**Results on density and lattice parameter a for crystals of space group P4/mmm that contain nitrogen**

The table below lists the density and lattice parameter a of 6 crystals of space group P4/mmm that contain nitrogen, as calculated with vdW-DF-cx in SIESTA 5.4.2. The mean atomic mass is given by the composition and is therefore independent of the calculations reported here.

| crystal | density (g/cm³) | a (Å) | mean atomic mass (u) |
|---|---|---|---|
| ScAlN2 | 4.1 | 3.0505 | 25.0 |
| YSc5N6 | 4.6 | 3.2299 | 33.1 |
| Sc2AlGaN4 | 4.9 | 3.0763 | 30.3 |
| Sc2AlInN4 | 5.4 | 3.1604 | 36.0 |
| Cu4BN2Cl | 5.7 | 3.9478 | 41.1 |
| ZrNbCN | 7.5 | 3.2160 | 52.5 |

A larger lattice parameter a is, for the most part, accompanied by a higher mean atomic mass. The comparison of YSc5N6 with Sc2AlInN4 runs against this tendency. Although the lattice parameter a of YSc5N6 is larger, at 3.2299 Å compared with 3.1604 Å, its mean atomic mass of 33.1 u is lower than the 36.0 u of Sc2AlInN4. YSc5N6 and ZrNbCN have nearly the same lattice parameter a (3.2299 Å and 3.2160 Å) but clearly different values of mean atomic mass (33.1 u and 52.5 u). At the upper end of the range, Cu4BN2Cl reaches a lattice parameter a of 3.9478 Å. At the lower end stands ScAlN2, with 3.0505 Å.